For 8 crystals of two elements, we calculated the elastic constant C13, elastic constant C12 and formation energy with PET-OMat-S, using UPET. The results are collected in the table that follows. Unlike the other columns, the mean atomic mass requires no calculation of the crystal. The formula alone fixes it.

```
crystal,structure,mean atomic mass (u),C13 (GPa),C12 (GPa),formation energy (eV/atom)
Nb4W3,R3m,131.88,158.40,190.1,0.34
VSi2,P6_422,35.70,87.30,56.4,-0.48
ZrTe,NiAs type,109.41,87.11,42.6,-0.83
Mn2P,I4/mcm,46.95,80.54,83.1,-0.34
CoAg,WC type,83.40,69.20,119.2,0.44
MgPb3,P-6m2,161.48,29.51,43.2,0.01
Li2Ag,P6/mmm,40.58,18.09,23.9,-0.18
Mn5Co9,P3m1,57.51,-28.84,7.3,0.03
```

No crystal here exceeds Nb4W3 in elastic constant C13, which reaches 158.40 GPa, and none falls below Mn5Co9, at -28.84 GPa. There is a general tendency in the table for a higher elastic constant C13 to go along with a higher elastic constant C12. Compare VSi2 and CoAg: the elastic constant C13 is higher for VSi2 (87.30 GPa, against 69.20 GPa), while the elastic constant C12 is lower (56.4 GPa, against 119.2 GPa).